**Computed Poisson's ratio and lattice parameter a for crystals of space group Pmma**

We ran EAM calculations in LAMMPS 22 Jul 2025 for 7 crystals of space group Pmma. The table shows the resulting Poisson's ratio and lattice parameter a.

| crystal | Poisson's ratio | a (Å) |
|---|---|---|
| FeNi2Au | 0.37 | 5.3289 |
| Fe4Co2NiPd | 0.36 | 5.1427 |
| FeNi2Pt | 0.37 | 5.1108 |
| Fe2CoNi4Pd | 0.33 | 5.0986 |
| FeCoNi2 | 0.32 | 5.0170 |
| ZrAlFe4 | 0.30 | 4.8748 |
| CoPt | 0.39 | 4.1900 |

The Poisson's ratio and the lattice parameter a show no clear relation in this table.